## Crystals that contain sulfur and their minimum direct gaps

For this table we took 14 crystals that contain sulfur and ran r2SCAN+rVV10 calculations in VASP 6.6.1 to get their minimum direct gaps. Before any of this, the crystal structures had been relaxed with PBE+D3(BJ). The mean atomic mass in the table was not a calculated result. It followed directly from the formula.

<table>
<tr><th>crystal</th><th>structure</th><th>minimum direct gap (eV)</th><th>mean atomic mass (u)</th></tr>
<tr><td>WMo3S8</td><td>P-6m2</td><td>1.7</td><td>61</td></tr>
<tr><td>Ga2SeS</td><td>P-3m1</td><td>1.6</td><td>63</td></tr>
<tr><td>WTeS</td><td>P6_3mc</td><td>1.6</td><td>114</td></tr>
<tr><td>Mo4SeS7</td><td>Cm</td><td>1.5</td><td>57</td></tr>
<tr><td>NbReSe2S2</td><td>Cm</td><td>1.4</td><td>84</td></tr>
<tr><td>Ga6Se5S</td><td>Cm</td><td>1.3</td><td>70</td></tr>
<tr><td>HfSn2S6</td><td>R-3</td><td>1.3</td><td>68</td></tr>
<tr><td>Zr5Se2S8</td><td>P-3m1</td><td>1.2</td><td>58</td></tr>
<tr><td>W3MoSe4S4</td><td>P3m1</td><td>1.1</td><td>91</td></tr>
<tr><td>GeSn3SeS7</td><td>P3m1</td><td>1.0</td><td>61</td></tr>
<tr><td>GaIn3Se2S2</td><td>P3m1</td><td>1.0</td><td>80</td></tr>
<tr><td>Mo2TeS3</td><td>Imm2</td><td>0.7</td><td>69</td></tr>
<tr><td>HfGeSn3Se5S5</td><td>P3m1</td><td>0.7</td><td>77</td></tr>
<tr><td>TiS3</td><td>P2_1/m</td><td>0.6</td><td>36</td></tr>
</table>

Looking down the minimum direct gap column, WMo3S8 came out on top with 1.7 eV, while TiS3 was at the other end with 0.6 eV. The minimum direct gaps and mean atomic masses in the table did not line up in any clear way. Averaged over the 3 crystals that contain tungsten, the minimum direct gap came to 1.5 eV, and over the rest to 1.1 eV.